This table covers 16 point defects in crystals that contain copper. For each of them it gives the density of states near the Fermi level and substitution energy. The values come from PBEsol calculations run in SIESTA 5.4.2.

| crystal | crystal structure | defect | DOS within 0.4 eV of the Fermi level (states/eV per atom) | substitution energy (eV) |
|---|---|---|---|---|
| Ba2LaTaCu2O8 | P4/mmm | Ga-doped, cell of 28 atoms | 0.101 | −2.585 |
| Al2CuAu | P2_1/m | Cd-doped, cell of 32 atoms | 0.230 | 1.083 |
| Al6CoNiCu2 | P3m1 | Li-doped, cell of 30 atoms | 0.240 | 0.681 |
| Al5NiCu2Ag2 | Cm | Zn-doped, cell of 30 atoms | 0.258 | 0.171 |
| Cu2Sb | P4/nmm | Sn-doped, cell of 24 atoms | 0.283 | −0.138 |
| ScCuSi | P-62m | Ta-doped, cell of 27 atoms | 0.300 | 1.242 |
| AlCu | R-3m | Zn-doped, cell of 32 atoms | 0.308 | 0.042 |
| TaAl5CuMo | P4/mmm | Sn-doped, cell of 32 atoms | 0.310 | 0.511 |
| MgCu2 | R-3m | Au-doped, −1.5% biaxial strain in the (111) plane, cell of 24 atoms | 0.352 | −0.184 |
| Al9CuAg2 | P4/mmm | Zn-doped, cell of 48 atoms | 0.363 | −0.057 |
| CoCuBC | Amm2 | Au-doped, cell of 32 atoms | 0.453 | 1.911 |
| Al4CuRu | I422 | Co-doped, cell of 24 atoms | 0.485 | 0.155 |
| CuSe2 | Pa-3 | Co-doped, cell of 24 atoms | 0.530 | −0.811 |
| TiAl3Cu | P3m1 | Rh-doped, cell of 30 atoms | 0.580 | −1.665 |
| NiCu2SnSe4 | I-4 | Bi-doped, cell of 32 atoms | 0.623 | 0.660 |
| ZrTiCu2 | Cm | Ag-doped, cell of 24 atoms | 1.070 | 0.424 |

A crystal's substitution energy gives no clear hint of its density of states near the Fermi level in this set. The substitution energy ranges from −2.585 eV for Ga-doped Ba2LaTaCu2O8 to 1.911 eV for Au-doped CoCuBC.

The energies are for neutral defects. The pure elements serve as the source and sink of exchanged atoms.